Work function and density of states near the Fermi level of films that contain tin

Each row of the table is one of 13 films that contain tin. The columns give the work function and density of states near the Fermi level. These are results of PBEsol calculations in SIESTA. The crystal structures were relaxed beforehand with r2SCAN.

```
crystal           crystal structure    film  work function (eV)  DOS within 0.2 eV of the Fermi level (states/eV per atom)
Cu2PdSn(010)                 P2_1/m   8.8 Å                4.64                                                      0.356
Ni3Sn(111)               Cu3Au type   6.4 Å                4.54                                                      1.390
CuAuPdSn2(11-20)               P3m1   8.9 Å                4.43                                                      0.459
CuAgSn(001)                  I4/mmm  18.9 Å                4.34                                                      0.318
Ni3Sn3Bi(010)                    Cm   8.2 Å                4.33                                                      0.685
AgSnBi(11-20)                  R-3m   9.0 Å                4.28                                                      0.453
NiPdSn4(101)                 P4/mmm   7.3 Å                4.26                                                      0.487
CoCuSn4(101)                 P4/mmm   7.2 Å                4.23                                                      0.576
Nb8Sn(110)                   I4/mmm  13.9 Å                4.12                                                      1.218
Ti3Sn(10-10)               P6_3/mmc  10.1 Å                4.00                                                      1.477
ZrHfSn(10-10)                 P-62m  13.3 Å                3.45                                                      0.892
SrSnP(100)                   P4/nmm   8.6 Å                3.00                                                      0.346
La2Ni2Sn(100)                P4/mbm  11.2 Å                1.95                                                      0.648
```

Ti3Sn(10-10) has the highest density of states near the Fermi level, with 1.477 states/eV per atom. CuAgSn(001) has the lowest, with 0.318 states/eV per atom. Compare the work function with the density of states near the Fermi level. No clear pattern appears. Group the crystals by whether they contain copper. There are 4 that do, with a mean density of states near the Fermi level of 0.427 states/eV per atom. The others have a mean density of states near the Fermi level of 0.844 states/eV per atom.